### Worked example with point defects in crystals that contain chlorine and their maximum gap near the Fermi level, distance to the site's neighbours and change in volume per atom

We calculated the maximum gap near the Fermi level, distance to the site's neighbours and change in volume per atom for 8 point defects in crystals that contain chlorine and collected the results in the table below. The method was PBE, and the program was Quantum ESPRESSO 7.5.

| crystal | crystal structure | defect | max. gap near the Fermi level (eV) | mean distance to neighbours (Å) | change in volume (%) |
|---|---|---|---|---|---|
| K2PdCl6 | Fm-3m | O-doped, cell of 36 atoms | 0.76 | 1.91 | -1.098 |
| PbClF | P4/nmm | 25% In, −1.5% biaxial strain in the (001) plane | 1.21 | 2.40 | -0.515 |
| Ca2NCl | P-3m1 | O-doped, cell of 36 atoms | 2.12 | 2.47 | -0.592 |
| ScAlCl6 | R-3 | Hg-doped, cell of 32 atoms | 2.42 | 2.63 | 3.125 |
| Na4BrCl3 | Immm | 6.25% Mg, −0.75% biaxial strain in the (100) plane | 4.41 | 2.69 | 0.892 |
| Tl3Br2Cl | P-6m2 | Zn-doped, −2.4% biaxial strain in the (0001) plane, cell of 24 atoms | 2.29 | 2.98 | 1.281 |
| TlCl | rock salt | I-doped, cell of 32 atoms | 2.43 | 3.43 | 2.011 |
| RbCl | R-3m | Se-doped, +1% biaxial strain in the (111) plane, cell of 32 atoms | 3.51 | 3.55 | 0.946 |

Of all the crystals, Se-doped RbCl had the largest distance to the site's neighbours (3.55 Å), while O-doped K2PdCl6 had the smallest (1.91 Å). As a rule, a larger distance to the site's neighbours went along with a larger maximum gap near the Fermi level in this table. The rule was a tendency, and it had exceptions. The trend breaks for I-doped TlCl and Na4BrCl3 with 6.25% Mg. Although the distance to the site's neighbours of I-doped TlCl is larger (3.43 Å, compared with 2.69 Å for Na4BrCl3 with 6.25% Mg), the maximum gap near the Fermi level of I-doped TlCl is smaller (2.43 eV, compared with 4.41 eV).